The table below lists the elastic constant C33 and transverse speed of sound of 13 crystals with the hcp structure, as calculated with PET-OMAD-S in UPET 0.3.1.

| crystal | C33 (GPa) | transverse speed of sound (km/s) |
|---|---|---|
| Na | 15.82 | 1.6 |
| Li | 26.61 | 2.8 |
| Sr | 27.30 | 1.5 |
| Y | 64.74 | 2.1 |
| Sc | 78.96 | 2.8 |
| Lu | 98.35 | 1.6 |
| Al | 128.16 | 2.7 |
| Zr | 155.71 | 2.1 |
| Hf | 175.72 | 1.8 |
| Ti | 195.64 | 3.2 |
| Tc | 464.16 | 3.0 |
| Rh | 477.12 | 3.2 |
| Ru | 635.87 | 3.9 |

Ru shows the highest transverse speed of sound in the table (3.9 km/s), while the lowest belongs to Sr (1.5 km/s). In general, a higher transverse speed of sound goes together with a higher elastic constant C33. An exception is Li. Its transverse speed of sound of 2.8 km/s exceeds the 1.8 km/s of Hf, but its elastic constant C33, 26.61 GPa, is lower than that of Hf, 175.72 GPa.